For 7 crystals of two elements, the table gives the minimum direct gaps. These are calculated values, obtained with r2SCANh in the unnamed plane-wave code. Before these calculations, the structures were relaxed with a different method, r2SCAN+D3(BJ). The mean atomic mass is fixed by the composition, so it is given here without any calculation.

```
crystal	structure	minimum direct gap (eV)	mean atomic mass (u)
SiF4	C2/c	10.067	20.82
GeF4	C2/c	7.770	29.72
SnF4	C2/c	5.217	38.94
PbF4	C2/c	3.059	56.64
Sb2S3	C2/m	1.898	67.94
Sb2Se3	C2/m	1.280	96.09
Sb2Te3	C2/m	0.785	125.26
```

The minimum direct gap ranges from 0.785 eV for Sb2Te3 up to 10.067 eV for SiF4. Here the mean atomic mass and the minimum direct gap put the crystals in opposite orders, from the first crystal to the last. The series SiF4 10.067 eV, GeF4 7.770 eV, SnF4 5.217 eV, PbF4 3.059 eV differs in one element only, taken from successive rows of one group. The minimum direct gap falls at every step.